Calculated with PBEsol in GPAW 26.7.0, the formation energy and band gap of 10 crystals that contain germanium are collected in the table below. No calculation is behind the mean atomic mass. It is fixed by the formula.

| crystal | structure | formation energy (eV/atom) | mean atomic mass (u) | band gap (eV) |
|---|---|---|---|---|
| Si3GeC2 | Pmm2 | 0.173 | 30 | 0.000 |
| VGeO4 | I4_1md | -2.030 | 31 | 0.000 |
| ZrSiGeN4 | I2_12_12_1 | -0.884 | 35 | 2.598 |
| Y4HfGe3O14 | R-3m | -2.950 | 44 | 3.297 |
| Hf2TiGeO8 | P2/m | -2.915 | 50 | 2.127 |
| Hf2GeO6 | Immm | -2.655 | 58 | 0.756 |
| Fe2Ge | P6_3/mmc | -0.087 | 61 | 0.000 |
| Co2Ge | P6_3/mmc | -0.151 | 63 | 0.000 |
| GeSn2C | Pmm2 | 0.599 | 81 | 0.000 |
| Ge4SnTe3Se2 | Cm | -0.184 | 95 | 0.198 |

Crystals with a higher formation energy mostly have a smaller band gap, though not in every case. Compare ZrSiGeN4 with Hf2GeO6. The formation energy of ZrSiGeN4 is higher (-0.884 eV/atom against -2.655 eV/atom), yet its band gap (2.598 eV) is larger than that of Hf2GeO6 (0.756 eV). Comparing Ge4SnTe3Se2 with VGeO4 gives another exception. The formation energy is higher for Ge4SnTe3Se2 (-0.184 eV/atom, compared with -2.030 eV/atom for VGeO4), yet the band gap of Ge4SnTe3Se2 is larger (0.198 eV, compared with 0.000 eV for VGeO4). Averaged over the 3 crystals that contain hafnium, the band gap is 2.060 eV, against 0.399 eV for the rest.

Measured band gaps are usually larger than those from PBEsol.